**Computed formation energy, elastic constant C13, Young's modulus and elastic constant C33 for crystals that contain gallium**

Each row of the table is one of 7 crystals that contain gallium, and the columns give the formation energy, elastic constant C13, Young's modulus and elastic constant C33. These values were obtained by calculation with PET-OMat-S in UPET 0.3.1.

| crystal | structure | formation energy (eV/atom) | C13 (GPa) | Young's modulus (GPa) | C33 (GPa) |
|---|---|---|---|---|---|
| LiGa2CuTe4 | I-42m | −0.4451 | 28.3 | 47.3 | 53.96 |
| AlGaPt | R-3m | −0.7454 | 89.5 | 69.0 | 148.47 |
| GaIn2B2P5 | R3m | 0.0429 | 55.6 | 102.7 | 200.57 |
| TiCr2Ga5 | I4/mmm | −0.1033 | 53.6 | 125.8 | 156.61 |
| Ga3InC3 | P-6m2 | 0.6530 | 40.6 | 127.2 | 218.04 |
| MgMn6AlGa2As3 | P-6m2 | −0.1901 | 41.0 | 175.2 | 225.05 |
| Al4GaInN6 | P3m1 | −0.9924 | 82.5 | 261.3 | 354.61 |

Start by finding the ends of the range. Al4GaInN6 has the highest elastic constant C33 in the table, 354.61 GPa, and LiGa2CuTe4 has the lowest elastic constant C33, 53.96 GPa. In this table, elastic constant C33 and Young's modulus tend to move in the same direction, with a higher elastic constant C33 in most cases pairing with a higher Young's modulus. Not every pair follows this rule. GaIn2B2P5 has a higher elastic constant C33 than TiCr2Ga5 (200.57 GPa against 156.61 GPa), yet its Young's modulus is lower: 102.7 GPa against 125.8 GPa.